Computed band gap and mean nearest-neighbour distance for crystals that contain lithium

Calculated with PBEsol+U in VASP 6.6.1, the band gap and mean nearest-neighbour distance of 10 crystals that contain lithium are summarized in the following table. From the formula alone, the mean atomic mass is fixed, so it is not a computed result.

```json
[
  {"crystal": "LiGd", "structure": "CsCl type", "mean atomic mass (u)": 82.09, "band gap (eV)": 0.00, "mean nearest-neighbour distance (Å)": 3.199},
  {"crystal": "LiCrAsI", "structure": "P3m1", "mean atomic mass (u)": 65.19, "band gap (eV)": 0.00, "mean nearest-neighbour distance (Å)": 2.686},
  {"crystal": "LiAg", "structure": "CsCl type", "mean atomic mass (u)": 57.41, "band gap (eV)": 0.00, "mean nearest-neighbour distance (Å)": 2.685},
  {"crystal": "LiCrAsBr", "structure": "P3m1", "mean atomic mass (u)": 53.44, "band gap (eV)": 0.00, "mean nearest-neighbour distance (Å)": 2.620},
  {"crystal": "LiZnAs", "structure": "half-Heusler", "mean atomic mass (u)": 49.08, "band gap (eV)": 0.94, "mean nearest-neighbour distance (Å)": 2.538},
  {"crystal": "LiCrAsCl", "structure": "P3m1", "mean atomic mass (u)": 42.33, "band gap (eV)": 0.00, "mean nearest-neighbour distance (Å)": 2.582},
  {"crystal": "Li2ZnSiSe2S2", "structure": "C2", "mean atomic mass (u)": 41.18, "band gap (eV)": 2.24, "mean nearest-neighbour distance (Å)": 2.261},
  {"crystal": "LiCuO2", "structure": "C2/m", "mean atomic mass (u)": 25.62, "band gap (eV)": 0.75, "mean nearest-neighbour distance (Å)": 1.884},
  {"crystal": "LiCoO2", "structure": "R-3m", "mean atomic mass (u)": 24.47, "band gap (eV)": 2.45, "mean nearest-neighbour distance (Å)": 1.947},
  {"crystal": "LiCl", "structure": "wurtzite", "mean atomic mass (u)": 21.20, "band gap (eV)": 5.83, "mean nearest-neighbour distance (Å)": 2.358}
]
```

Among the crystals listed, the largest mean nearest-neighbour distance is found for LiGd, at 3.199 Å, while LiCuO2 has the smallest, at 1.884 Å. Crystals with a larger mean nearest-neighbour distance tend to have a higher mean atomic mass as well. For LiCl and LiCuO2, the trend does not hold: the mean nearest-neighbour distance is 2.358 Å for LiCl and 1.884 Å for LiCuO2, whereas the mean atomic mass is 21.20 u and 25.62 u, respectively, so the mean atomic mass of LiCl is lower.